This file holds mean nearest-neighbour distance, band gap, surface energy and electron affinity for 8 films with (110) faces that contain oxygen. The values come from PBE calculations run in SIESTA.

```
crystal,crystal structure,film,mean nearest-neighbour distance (Å),band gap (eV),surface energy (J/m²),electron affinity (eV)
HfSiO4(110),F-43m,5.8 Å,1.70,4.641,0.515,3.1
In2Si2O7(110),C2/m,10.5 Å,1.75,1.902,0.904,5.3
Nb2O5(110),C2/m,3.7 Å,1.86,2.383,0.568,4.1
BaWO4(110),I4_1/amd,8.5 Å,1.95,4.217,0.461,2.4
ZrO2(110),I4_1/amd,5.6 Å,1.98,3.823,1.337,2.7
HfSnO4(110),C2/m,11.3 Å,2.04,2.049,0.843,5.0
Na2HgO2(110),I4/mmm,7.4 Å,2.15,1.806,0.333,2.7
Mg2CdO3(110),I4/mmm,6.7 Å,2.15,1.395,0.704,3.1
```

Sorting by mean nearest-neighbour distance roughly reverses the order by band gap. Crystals with a larger mean nearest-neighbour distance mostly have a smaller band gap. The trend does not hold for ZrO2(110) and In2Si2O7(110). Mean nearest-neighbour distance: 1.98 Å for ZrO2(110), 1.75 Å for In2Si2O7(110). Band gap: 3.823 eV for ZrO2(110), 1.902 eV for In2Si2O7(110). So ZrO2(110) has the larger mean nearest-neighbour distance, but its band gap is larger.